Crystals of space group Immm compared by minimum direct gaps

The minimum direct gaps of 9 crystals of space group Immm were calculated with PBEsol, using FLEUR, and are collected in the table. Structural relaxation had been carried out beforehand with r2SCAN. Unlike the other columns, the mean atomic mass comes directly from the formula.

```
crystal    minimum direct gap (eV)  mean atomic mass (u)
ZrHf2O6                       3.45                  60.5
Si2GeSnO8                     2.55                  31.3
HfSi2GeO8                     2.54                  36.3
ScAl2N3                       2.11                  23.5
Ba5Se4S                       2.01                 103.5
Hf2SnO6                       1.99                  63.5
ScGa2N3                       1.67                  37.7
Sc2AlN3                       1.52                  26.5
ScIn2N3                       1.23                  52.8
```

No consistent trend connects the minimum direct gap with the mean atomic mass in the table. At 3.45 eV, the minimum direct gap of ZrHf2O6 is the largest in the table. That of ScIn2N3, 1.23 eV, is the smallest.